# Point defects in crystals that contain aluminium: maximum gap near the Fermi level, defect formation energy and outward shift of the neighbours

PBE calculations in the unnamed code gave the maximum gap near the Fermi level, defect formation energy and outward shift of the neighbours listed here for 9 point defects in crystals that contain aluminium.

| crystal | crystal structure | defect | max. gap near the Fermi level (eV) | defect formation energy (eV) | mean outward shift of neighbours (Å) |
|---|---|---|---|---|---|
| ScAl2InO6 | R3 | Al vacancy (site 2 of 2), cell of 39 atoms | 3.32 | 11.7 | 0.19 |
| AlN | P6_3/mmc | Al vacancy, cell of 47 atoms | 3.40 | 7.9 | 0.13 |
| ScAl3N4 | Pm-3m | N vacancy (next to 6 Al), cell of 31 atoms | 2.15 | 5.3 | 0.07 |
| AlGa3O6 | Cm | O vacancy (site 3 of 6), cell of 39 atoms | 1.96 | 4.7 | -0.01 |
| Mg3AlGaO6 | R3m | O vacancy (site 3 of 6), cell of 43 atoms | 1.31 | 5.7 | -0.05 |
| AlGaIn2N4 | Pm | Al-on-Ga antisite, cell of 32 atoms | 0.91 | -1.8 | -0.06 |
| Al2S3 | P6_1 | Al vacancy (5-fold site), cell of 29 atoms | 1.40 | 5.3 | -0.06 |
| Al2CuAuO4 | P-6m2 | O vacancy (next to 3 Al and 1 Cu), cell of 31 atoms | 1.12 | 5.3 | -0.09 |
| InAlN2 | I-42d | Al-on-In antisite, cell of 32 atoms | 1.42 | -2.4 | -0.20 |

The Al vacancy in ScAl2InO6 has the largest outward shift of the neighbours in the table, 0.19 Å, and the Al-on-In antisite in InAlN2 the smallest, -0.20 Å. Crystals with a larger outward shift of the neighbours mostly have a larger maximum gap near the Fermi level as well. Compare the Al-on-Ga antisite in AlGaIn2N4 and the Al-on-In antisite in InAlN2: the outward shift of the neighbours is -0.06 Å against -0.20 Å, so larger for the Al-on-Ga antisite in AlGaIn2N4, but the maximum gap near the Fermi level of the Al-on-Ga antisite in AlGaIn2N4, 0.91 eV, is smaller than the 1.42 eV of the Al-on-In antisite in InAlN2.